### Crystals that contain titanium: mean nearest-neighbour distance and formation energy

Listed here are 10 crystals that contain titanium together with their mean nearest-neighbour distance and formation energy. The calculations used SevenNet-0 as implemented in SevenNet. The column of mean atomic mass is taken from the formulas alone.

```
crystal     structure  mean nearest-neighbour distance (Å)  mean atomic mass (u)  formation energy (eV/atom)
TiGe3O8          Pmmm                                 1.91                    33                     -2.0016
Hf2TiSnO8          P2                                 2.00                    54                     -2.9623
BaSrTi2O6         R3m                                 2.06                    42                     -3.1530
KHf2TiO6         Amm2                                 2.10                    54                     -2.9381
HfTi2Nb3N6       C2/m                                 2.14                    53                     -1.3890
Ti2InN3         P-3m1                                 2.18                    42                     -0.9872
Zr3TiN4         Pm-3m                                 2.27                    47                     -1.6912
Ti2NbMn3P6      P-31m                                 2.41                    45                     -0.8084
TiRh        CsCl type                                 2.70                    75                     -0.7899
TiNbCu2         P-6m2                                 2.72                    67                      0.1495
```

On the whole, mean nearest-neighbour distance follows formation energy: where the formation energy is higher, the mean nearest-neighbour distance tends to be larger. TiGe3O8 and BaSrTi2O6 go against this: TiGe3O8 has the higher formation energy of the two (-2.0016 eV/atom against -3.1530 eV/atom), yet its mean nearest-neighbour distance is smaller, 1.91 Å against 2.06 Å.

For the 4 entries that contain oxygen, the mean formation energy comes to -2.7637 eV/atom, while the rest come to -0.9194 eV/atom. TiNbCu2 and BaSrTi2O6 mark the two ends of the range in formation energy, with 0.1495 eV/atom and -3.1530 eV/atom.